## The estimated Vickers hardness, elastic constant C11, elastic constant C12 and Debye temperature of crystals of space group P3m1

Set out below are the estimated Vickers hardness, elastic constant C11, elastic constant C12 and Debye temperature of 8 crystals of space group P3m1. Every value was calculated with UPET 0.3.1, using PET-OMat-S.

| crystal | estimated Vickers hardness (GPa) | C11 (GPa) | C12 (GPa) | elastic Debye temperature (K) |
|---|---|---|---|---|
| SiC2 | 30.02 | 500.13 | 133 | 1242 |
| Ga8P3N5 | 9.60 | 185.47 | 60 | 478 |
| In8P3N5 | 5.43 | 130.99 | 56 | 310 |
| Ga3As2N | 5.38 | 113.25 | 54 | 320 |
| Si5C | 9.22 | 165.52 | 50 | 636 |
| Al3AsP2 | 6.70 | 143.82 | 47 | 474 |
| Al2InP3 | 6.07 | 132.70 | 47 | 415 |
| Al3GaIn2Sb6 | 3.51 | 76.48 | 32 | 230 |

On the whole, crystals with a higher Debye temperature also have a higher elastic constant C11, though the tendency is not without exceptions. Compare Ga3As2N with In8P3N5. With 320 K against 310 K, Ga3As2N has a higher Debye temperature, yet its elastic constant C11 of 113.25 GPa is lower than the 130.99 GPa of In8P3N5. For the other crystals the mean Debye temperature is 630 K, while for the 3 that contain indium it is 318 K.